Sheets that contain molybdenum and their band gap and electron affinity

I calculated the band gap and electron affinity of 6 sheets that contain molybdenum with rev-vdW-DF2, running VASP, and set out the values in the table below. The crystal structures used here had previously been relaxed with PBE+D3(BJ).

```
crystal,form,band gap (eV),electron affinity (eV)
WMoSe2S2,single layer,1.73,3.945
Mo2SeS3,single layer,1.70,4.223
MoS2,"parallel, S over S",1.52,4.380
MoSe2,2 layers,1.07,4.201
WMoSe4,5 layers,0.85,4.248
MoSeS,4 layers,0.66,4.872
```

On the whole, crystals with a larger electron affinity have a smaller band gap, although there are exceptions. A counterexample: Mo2SeS3 (electron affinity 4.223 eV, band gap 1.70 eV) and MoSe2 (electron affinity 4.201 eV, band gap 1.07 eV). The electron affinity of Mo2SeS3 is larger, yet its band gap is larger. Although the electron affinity of Mo2SeS3 (4.223 eV) is close to that of WMoSe4 (4.248 eV), their band gaps differ markedly, at 1.70 eV and 0.85 eV.